**Computed mean nearest-neighbour distance and band gap across films with (11-20) faces**

Below are 13 films with (11-20) faces with their mean nearest-neighbour distance and band gap, as calculated using GPAW with r2SCAN.

```
crystal          crystal structure    film  mean nearest-neighbour distance (Å)  band gap (eV)
AlB2(11-20)                 P6/mmm   4.5 Å                                1.905           0.00
Al2GaAs3(11-20)               P3m1   8.0 Å                                2.435           1.46
BaS(11-20)               NiAs type  10.9 Å                                3.106           2.10
CsGeCl3(11-20)                 R3m   3.9 Å                                2.576           3.87
Ge5C(11-20)                   P3m1   3.8 Å                                2.151           0.54
AlP(11-20)                wurtzite   9.7 Å                                2.335           2.30
Zr(11-20)                      hcp   8.0 Å                                3.039           0.00
InAgSe2(11-20)                P3m1   4.3 Å                                2.525           2.14
Li2S(11-20)               P6_3/mmc   9.7 Å                                2.308           3.76
Al2SbP(11-20)                  R3m  12.4 Å                                2.429           0.93
NbS(11-20)                 WC type   8.2 Å                                2.486           0.00
HfSiC2(11-20)                 P3m1  10.1 Å                                1.912           1.53
CdHgTeS(11-20)                P3m1   4.4 Å                                2.538           2.16
```

No clear relation between mean nearest-neighbour distance and band gap shows up in this table. Similar mean nearest-neighbour distance does not guarantee similar band gap: CsGeCl3(11-20) (2.576 Å, 3.87 eV) and CdHgTeS(11-20) (2.538 Å, 2.16 eV) are a case in point. Mean nearest-neighbour distance ranges from 1.905 Å for AlB2(11-20) up to 3.106 Å for BaS(11-20).